For 10 crystals of three elements I calculated the band gaps with HSE06, using VASP. The results are in the table. The structures were relaxed beforehand with PBEsol, not with the method used here. Mean atomic mass is taken from the formula and is not an output of the runs.

```
crystal,structure,band gap (eV),mean atomic mass (u)
Pb3TeSe2,I4/mmm,0.67,151
ZrPtSn,half-Heusler,1.35,135
Rb2SnI6,Fm-3m,0.62,117
Cd3Te2Se,P-3m1,0.00,112
Cu2GeSe3,Cm,0.00,73
ZnSnP2,I-42d,1.76,62
NaSnN,P6_3mc,1.80,52
Sc2InN3,C2/m,2.65,41
ScAlO3,Pnma,6.62,24
ScBN2,P3m1,3.18,21
```

Sorting by mean atomic mass roughly reverses the order by band gap, since higher mean atomic masses tend to come with smaller band gaps. I note ZrPtSn against Cu2GeSe3 as an exception: the mean atomic mass is 135 u vs. 73 u, so the mean atomic mass of ZrPtSn is higher, while its band gap, 1.35 eV, is larger than the 0.00 eV I get for Cu2GeSe3.